## Outward shift of the neighbours and density of states near the Fermi level across nitrogen vacancies

The rows hold 11 nitrogen vacancies. Their outward shift of the neighbours and density of states near the Fermi level are calculated values, obtained with PBEsol in Quantum ESPRESSO.

| crystal | crystal structure | defect | mean outward shift of neighbours (Å) | DOS within 0.4 eV of the Fermi level (states/eV per atom) |
|---|---|---|---|---|
| V4C3N | Pm-3m | N vacancy, cell of 31 atoms | 0.151 | 0.59 |
| ZrHf3N4 | Pm-3m | N vacancy (next to 6 Hf), cell of 31 atoms | 0.009 | 0.33 |
| TiMo7N8 | P3m1 | N vacancy (site 2 of 4), cell of 31 atoms | 0.041 | 0.44 |
| Hf2TiN3 | P-3m1 | N vacancy (next to 3 Hf and 3 Ti), cell of 23 atoms | 0.052 | 0.37 |
| HfN | rock salt | N vacancy, cell of 31 atoms | 0.003 | 0.32 |
| ZrNb3C2N2 | P3m1 | N vacancy (next to 6 Nb), cell of 31 atoms | 0.009 | 0.37 |
| ZrN | NiAs type | N vacancy, cell of 35 atoms | 0.044 | 0.29 |
| MoN | P6_3mc | N vacancy (site 2 of 2), cell of 31 atoms | 0.030 | 0.43 |
| TiNbN2 | I4_1/amd | N vacancy, cell of 31 atoms | 0.011 | 0.46 |
| TaMoN2 | P-3m1 | N vacancy, cell of 35 atoms | 0.016 | 0.39 |
| Hf4CN3 | R-3m | N vacancy (site 2 of 2), cell of 31 atoms | 0.042 | 0.27 |

No crystal in the table exceeds the N vacancy in V4C3N in density of states near the Fermi level, at 0.59 states/eV per atom. None falls below the N vacancy in Hf4CN3, at 0.27 states/eV per atom. Here the density of states near the Fermi level of a crystal does not help to predict its outward shift of the neighbours.